Volume per atom and band gap across crystals of 5 elements

We calculated the volume per atom and band gap for 7 crystals of 5 elements, using LDA in ABINIT 10.8.3, and collected the results in the table that follows. The mean atomic mass is just the formula worked out, not something the calculations produce. These calculations don't tell us whether all of these crystals can actually be made, and some of them exist only on paper.

```
crystal       structure  volume per atom (Å³)  band gap (eV)  mean atomic mass (u)
BaSrTiSnO6         Pmm2                 12.64          2.993                 48.75
BaSrHfTiO6         Pmm2                 12.76          2.545                 54.73
Ca2ZrTiS2O4        I4mm                 15.64          2.190                 34.74
KLiTaNbO6         F-43m                 12.05          1.902                 41.59
ZrTiPb2S2O4        I4mm                 16.80          1.268                 68.16
CsRbAgSbCl6       F-43m                 27.79          0.943                 66.07
Ba2AlGaSi2H2         Cm                 19.60          0.448                 53.69
```

If you sort by band gap, the volumes per atom tend to drop as you go, so a larger band gap mostly goes with a smaller volume per atom. An exception is BaSrHfTiO6: its band gap is larger than that of KLiTaNbO6 (2.545 eV against 1.902 eV), yet its volume per atom is larger (12.76 Å³ against 12.05 Å³).

Of all the crystals here, the volume per atom is largest for CsRbAgSbCl6 (27.79 Å³) and smallest for KLiTaNbO6 (12.05 Å³). The 4 crystals that contain titanium have a mean volume per atom of 14.46 Å³, while the others average 19.81 Å³.